# Maximum shift of a host atom, gap between filled and empty levels and outward shift of the neighbours of sulfur vacancies

This table reports calculated maximum shift of a host atom, gap between filled and empty levels and outward shift of the neighbours for 8 sulfur vacancies. The calculations used GFN1-xTB in tblite 0.8.0.

```
crystal	crystal structure	defect	max. shift of a host atom (Å)	gap between filled and empty levels (eV)	mean outward shift of neighbours (Å)
PtS	P4_2/mmc	S vacancy, −0.75% biaxial strain in the (001) plane, cell of 31 atoms	0.65	0.0	-0.634
WSeS	P-6m2	S vacancy, cell of 23 atoms	0.07	0.1	-0.054
WMoSe3S	P3m1	S vacancy, cell of 23 atoms	0.07	0.1	-0.058
W2Se3S	P3m1	S vacancy, cell of 23 atoms	0.07	0.1	-0.058
W3MoS8	Imm2	S vacancy (site 2 of 4), cell of 23 atoms	0.07	0.3	-0.060
W3MoSe3S5	Cm	S vacancy (site 5 of 5), cell of 23 atoms	0.12	0.3	-0.076
PtS2	–	S vacancy, sheet, cell of 35 atoms	0.21	0.8	-0.165
WMoS4	–	S vacancy (next to 2 Mo and 1 W), sheet, cell of 35 atoms	0.19	1.1	-0.089
```

Separating the 4 crystals that contain selenium from the others gives mean maximum shift of a host atom values of 0.08 Å and 0.28 Å, respectively. Across the table, outward shift of the neighbours and maximum shift of a host atom tend to run in opposite directions: crystals with a larger outward shift of the neighbours mostly have a smaller maximum shift of a host atom.